## Crystals of three elements: computed maximum atomic spin moments

Below are 11 crystals of three elements with their maximum atomic spin moments. The values were calculated with r2SCAN, using the unnamed code. Before these calculations, the structures were relaxed with PBE+D3(BJ), a different method. Unlike the other columns, the mean atomic mass follows directly from the formula.

```
crystal   structure  max. spin moment of an atom (μB)  mean atomic mass (u)
V2Se3S        P-3m1                              0.98                  61.8
LaCeTe6        Amm2                              0.88                 130.6
MnCo5O12       C2/m                              2.55                  30.1
NiPS3          C2/m                              1.40                  37.2
VWS4          P-3m1                              0.84                  60.5
ScVCl6        P-31m                              1.71                  38.6
LaTbTe6        Amm2                              5.97                 132.9
ScVI6         P-31m                              2.00                 107.2
VGaTe4         P2/m                              1.68                 105.2
ReW3Se8       P-6m2                              0.69                 114.1
VPtS4          P2/m                              1.21                  62.4
```

The maximum atomic spin moment does not follow the mean atomic mass in any clear way in this set. The maximum atomic spin moment is largest for LaTbTe6 (5.97 μB) and smallest for ReW3Se8 (0.69 μB). The 3 crystals that contain tellurium have a mean maximum atomic spin moment of 2.84 μB. For the others the mean is 1.42 μB. LaCeTe6 and LaTbTe6 show that a similar mean atomic mass need not mean a similar maximum atomic spin moment: 130.6 u and 132.9 u, but 0.88 μB and 5.97 μB.